For 10 point defects in crystals that contain calcium, the outward shift of the neighbours and maximum shift of a host atom were calculated in VASP with r2SCAN, and the table collects the results.

| crystal | crystal structure | defect | mean outward shift of neighbours (Å) | max. shift of a host atom (Å) |
|---|---|---|---|---|
| CaRu2O6 | P-31m | Ca-on-Ru antisite, cell of 27 atoms | 0.312 | 0.325 |
| CaZn2P2 | P-3m1 | Ca-on-Zn antisite, cell of 30 atoms | 0.181 | 0.193 |
| CaPd2P2 | I4/mmm | Ca vacancy, cell of 24 atoms | -0.002 | 0.017 |
| CaMg2 | P6_3/mmc | Mg-on-Ca antisite, cell of 36 atoms | -0.035 | 0.079 |
| CaSeO4 | I4_1/a | Ca vacancy, cell of 23 atoms | 0.047 | 0.219 |
| Ca6SiBiN2 | Fm-3m | Ca vacancy, cell of 39 atoms | 0.147 | 0.164 |
| Ca2Pd3Ge | R-3m | Ca-on-Ge antisite, cell of 24 atoms | 0.105 | 0.119 |
| CaPd2As2 | I4/mmm | Pd vacancy, cell of 24 atoms | -0.105 | 0.125 |
| Ca2Ge2Sn | P4/mbm | Ca vacancy, cell of 29 atoms | -0.022 | 0.068 |
| Ca2Si | Pnma | Ca vacancy (3-fold site), cell of 23 atoms | 0.169 | 0.271 |

Crystals with a larger maximum shift of a host atom mostly had a larger outward shift of the neighbours as well. A counterexample was the Pd vacancy in CaPd2As2 compared with the Ca vacancy in CaPd2P2. Its maximum shift of a host atom of 0.125 Å exceeded the 0.017 Å of the Ca vacancy in CaPd2P2, but its outward shift of the neighbours of -0.105 Å was smaller than the -0.002 Å of the Ca vacancy in CaPd2P2. The Ca-on-Ru antisite in CaRu2O6 had the largest maximum shift of a host atom, 0.325 Å, and the Ca vacancy in CaPd2P2 the smallest, 0.017 Å. Taken as a group, the 3 crystals that contain palladium averaged 0.087 Å in maximum shift of a host atom, the remaining ones 0.188 Å.